Calculated transverse speed of sound and mean nearest-neighbour distance of 7 crystals that contain oxygen (PBEsol, VASP).

```
crystal            structure  transverse speed of sound (km/s)  mean nearest-neighbour distance (Å)
RbAsO3      cubic perovskite                             4.409                                2.100
AgPO3                  Fd-3m                             3.739                                1.854
MgZn3Ge2O8              R-3m                             3.657                                1.875
SiO2                   I-42d                             3.572                                1.621
LiTaO2              P6_3/mmc                             3.453                                2.110
TaSbO5                  P2/m                             3.231                                1.948
LuScTa2O8                 P2                             2.813                                1.962
```

The largest mean nearest-neighbour distance belongs to LiTaO2, at 2.110 Å. The smallest mean nearest-neighbour distance belongs to SiO2, at 1.621 Å. Here the mean nearest-neighbour distance says little about the transverse speed of sound. With mean nearest-neighbour distance values of 2.100 Å and 2.110 Å, RbAsO3 and LiTaO2 are close, yet their transverse speed of sound differs clearly: 4.409 km/s against 3.453 km/s.